Debye temperature, lattice parameter a, maximum zone-centre phonon frequency without LO shift and elastic constant C12 of crystals with the cubic perovskite structure, a worked exercise

We begin with a table of 18 crystals with the cubic perovskite structure, giving the Debye temperature, lattice parameter a, maximum zone-centre phonon frequency without LO shift and elastic constant C12 of each as calculated with MACE-MPA-0 in the program MACE.

<table>
<tr><th>crystal</th><th>elastic Debye temperature (K)</th><th>a (Å)</th><th>max. phonon at Γ, no LO shift (cm⁻¹)</th><th>C12 (GPa)</th></tr>
<tr><td>CsPbBr3</td><td>127.33</td><td>6.013</td><td>79.55</td><td>9.0</td></tr>
<tr><td>CsSnCl3</td><td>184.46</td><td>5.626</td><td>73.61</td><td>8.9</td></tr>
<tr><td>CsHgCl3</td><td>164.45</td><td>5.406</td><td>187.47</td><td>22.1</td></tr>
<tr><td>CsGaCl3</td><td>205.03</td><td>5.230</td><td>155.40</td><td>24.5</td></tr>
<tr><td>BaTiSe3</td><td>222.62</td><td>5.060</td><td>129.62</td><td>36.9</td></tr>
<tr><td>BaZrO3</td><td>503.71</td><td>4.256</td><td>477.43</td><td>81.9</td></tr>
<tr><td>PbZrO3</td><td>417.39</td><td>4.207</td><td>522.46</td><td>92.5</td></tr>
<tr><td>SrZrO3</td><td>560.02</td><td>4.196</td><td>549.92</td><td>77.0</td></tr>
<tr><td>CdPbO3</td><td>263.08</td><td>4.195</td><td>712.24</td><td>42.4</td></tr>
<tr><td>SrHfO3</td><td>500.80</td><td>4.140</td><td>569.38</td><td>79.2</td></tr>
<tr><td>ScInO3</td><td>432.37</td><td>4.094</td><td>612.42</td><td>54.0</td></tr>
<tr><td>SrNbO3</td><td>513.60</td><td>4.079</td><td>538.36</td><td>89.8</td></tr>
<tr><td>SrTiO3</td><td>668.41</td><td>3.943</td><td>500.67</td><td>103.9</td></tr>
<tr><td>YTiO3</td><td>581.93</td><td>3.898</td><td>652.06</td><td>133.5</td></tr>
<tr><td>TiGeO3</td><td>521.14</td><td>3.890</td><td>521.28</td><td>99.6</td></tr>
<tr><td>MgTiO3</td><td>680.35</td><td>3.847</td><td>615.44</td><td>98.9</td></tr>
<tr><td>SiPbO3</td><td>425.08</td><td>3.771</td><td>489.44</td><td>137.6</td></tr>
<tr><td>ScAlO3</td><td>853.43</td><td>3.633</td><td>844.56</td><td>114.1</td></tr>
</table>

Of all the crystals listed, ScAlO3 has the highest Debye temperature (853.43 K) and CsPbBr3 the lowest (127.33 K). Crystals with a larger lattice parameter a tend, on the whole, to have a lower Debye temperature. Compare SrZrO3 with SiPbO3: SrZrO3 has the larger lattice parameter a, 4.196 Å as against 3.771 Å, and yet its Debye temperature (560.02 K) is higher than that of SiPbO3 (425.08 K). Likewise, BaZrO3 has a larger lattice parameter a than CdPbO3 (4.256 Å and 4.195 Å respectively), while its Debye temperature is higher (503.71 K and 263.08 K). If we group together the 13 crystals that contain oxygen, their Debye temperatures average 532.41 K. The other crystals average 180.78 K. Consider the crystals that differ only in one element taken from the same group: SrTiO3 668.41 K, SrZrO3 560.02 K, SrHfO3 500.80 K. The Debye temperature drops at each step down the group. Although SrZrO3 and CdPbO3 share practically the same lattice parameter a (4.196 Å, 4.195 Å), their Debye temperatures of 560.02 K and 263.08 K are clearly apart.